GPAW calculations with PBE gave the minimum direct gap, electron affinity and ionisation energy of the 15 films with (110) faces tabulated below.

| crystal | crystal structure | film | minimum direct gap (eV) | electron affinity (eV) | ionisation energy (eV) |
|---|---|---|---|---|---|
| CsRbClF(110) | P4mm | 9.5 Å | 4.48 | 1.160 | 5.635 |
| MgSnAs2(110) | I-42d | 8.7 Å | 1.04 | 4.289 | 5.146 |
| SiS2(110) | I-42d | 10.0 Å | 2.48 | 4.310 | 6.753 |
| BSb(110) | – | 8 Å, Sb at the surface | 0.94 | 4.548 | 4.786 |
| CdSe(110) | zinc blende | 13.1 Å | 1.12 | 4.576 | 5.693 |
| AlN(110) | zinc blende | 9.3 Å | 2.84 | 3.113 | 5.668 |
| Na4H3F(110) | P4/mmm | 4.8 Å | 3.34 | 0.989 | 4.266 |
| CuSe2(110) | Pa-3 | 4.4 Å | 0.41 | 5.127 | 5.450 |
| TiO2(110) | I4_1/amd | 6.7 Å | 2.21 | 4.337 | 6.538 |
| Li3As(110) | Fm-3m | 19.5 Å | 1.18 | 2.744 | 3.921 |
| SiGe(110) | zinc blende | 7.9 Å, H-capped | 1.27 | 3.352 | 4.621 |
| Pb3SeS2(110) | I4/mmm | 12.2 Å | 1.11 | 3.371 | 4.482 |
| TiC(110) | zinc blende | 6.7 Å | 0.55 | 3.404 | 3.759 |
| KCl(110) | rock salt | 13.5 Å | 4.34 | 1.462 | 5.806 |
| NaH(110) | rock salt | 6.8 Å | 3.58 | 1.363 | 4.248 |

Crystals with a larger electron affinity mostly have a smaller minimum direct gap. CdSe(110) and TiC(110) run against the tendency. CdSe(110) has the larger electron affinity, 4.576 eV against 3.404 eV, yet the larger minimum direct gap, 1.12 eV against 0.55 eV. TiO2(110) is also an exception: its electron affinity is larger than that of Pb3SeS2(110) (4.337 eV against 3.371 eV), yet its minimum direct gap, 2.21 eV, is larger than the 1.11 eV of Pb3SeS2(110). Crystals that contain selenium (3 in the table) average 4.358 eV in electron affinity, the remaining ones 2.923 eV.